# Table of minimum optical phonon frequency and transverse speed of sound for crystals that contain indium

Calculations with PBEsol+D3 in SIESTA 5.4.2 gave the minimum optical phonon frequency and transverse speed of sound of 8 crystals that contain indium. These values are collected in the table.

| crystal | structure | min. optical phonon at Γ (cm⁻¹) | transverse speed of sound (km/s) |
|---|---|---|---|
| LiInS2 | R-3m | 157.47 | 3.141 |
| LiInO2 | R-3m | 156.30 | 3.045 |
| ZnIn2SnO6 | R3 | 122.49 | 2.958 |
| AlGaIn2O6 | P-6m2 | 86.42 | 3.581 |
| In2HgS4 | I-4 | 59.13 | 1.771 |
| In3AsP2 | Imm2 | 53.46 | 2.400 |
| AlInBiP | P3m1 | 32.85 | 2.063 |
| MgGaInSe4 | R3m | 19.39 | 1.466 |

Crystals with a higher minimum optical phonon frequency mostly have a higher transverse speed of sound as well. LiInO2 is an exception. Its minimum optical phonon frequency is higher than that of AlGaIn2O6, 156.30 cm⁻¹ against 86.42 cm⁻¹. Yet its transverse speed of sound is lower, 3.045 km/s against 3.581 km/s. 3 crystals in the table contain oxygen. Their mean transverse speed of sound is 3.195 km/s. The others average 2.168 km/s. The transverse speed of sound ranges from 1.466 km/s for MgGaInSe4 to 3.581 km/s for AlGaIn2O6.